The following table gives calculated gap between filled and empty levels, distance to the site's neighbours and change in volume per atom for 11 point defects in crystals that contain copper. The calculations used HISS as implemented in the unnamed code.

```
crystal      crystal structure                      defect  gap between filled and empty levels (eV)  mean distance to neighbours (Å)  change in volume (%)
CuInS2                   I-42d                      25% Ga                                     2.134                           2.2952                  -3.1
Cu3PSe4                 Pmn2_1   S-doped, cell of 32 atoms                                     1.986                           2.2731                  -1.0
ZnCuAgSnTe4                I-4  Ti-doped, cell of 32 atoms                                     1.148                           2.6220                  -1.0
InCuSe2                  I-42d                      10% Sb                                     1.145                           2.7523                   1.0
GaCuSe2                  I-42d  Cr-doped, cell of 32 atoms                                     1.265                           2.5574                   1.4
CuScO2                P6_3/mmc   S-doped, cell of 32 atoms                                     3.877                           2.0985                   2.0
CuAgHgSiSe4                I-4  Bi-doped, cell of 32 atoms                                     0.000                           2.8322                   2.1
Cu2ZnSnS4                I-42m  Se-doped, cell of 32 atoms                                     1.909                           2.6432                   2.4
YCuO2                     R-3m  La-doped, cell of 28 atoms                                     4.465                           2.4110                   2.5
Ca3Zn2Cu2P4              P-3m1  Sb-doped, cell of 33 atoms                                     0.823                           2.5207                   2.7
CuCSN                      R3m                    6.25% Cd                                     1.439                           2.3259                   3.5
```

A larger distance to the site's neighbours tends to go with a smaller gap between filled and empty levels, although not in every case. One departure from the trend concerns Se-doped Cu2ZnSnS4 and Sb-doped Ca3Zn2Cu2P4. The distance to the site's neighbours is 2.6432 Å for Se-doped Cu2ZnSnS4 and 2.5207 Å for Sb-doped Ca3Zn2Cu2P4, while the gap between filled and empty levels is 1.909 eV and 0.823 eV respectively, so the gap between filled and empty levels of Se-doped Cu2ZnSnS4 is larger. La-doped YCuO2 is a further exception when compared with S-doped Cu3PSe4. Its distance to the site's neighbours is larger, 2.4110 Å versus 2.2731 Å, but its gap between filled and empty levels is larger, 4.465 eV versus 1.986 eV.